### Volume per atom, band gap and density of crystals of space group C2/m: calculated values

For each of 6 crystals of space group C2/m, the volume per atom, band gap and density were calculated with PBEsol using VASP and are given in the table below.

| crystal | volume per atom (Å³) | band gap (eV) | density (g/cm³) |
|---|---|---|---|
| Y2Sc2AlN5 | 12.00 | 0.164 | 5.048 |
| Li7InO4 | 12.56 | 0.607 | 2.505 |
| Ni2Ir3 | 12.72 | 0.000 | 18.123 |
| TaWC2 | 10.65 | 0.000 | 15.158 |
| Na3In2CoO6 | 11.45 | 1.211 | 5.484 |
| TaWSi4 | 13.88 | 0.000 | 9.513 |

As a rule, the band gap is smaller for the crystals whose density is higher. One exception is Na3In2CoO6 against Y2Sc2AlN5: Na3In2CoO6 has the higher density (5.484 g/cm³ against 5.048 g/cm³), yet its band gap is larger (1.211 eV against 0.164 eV).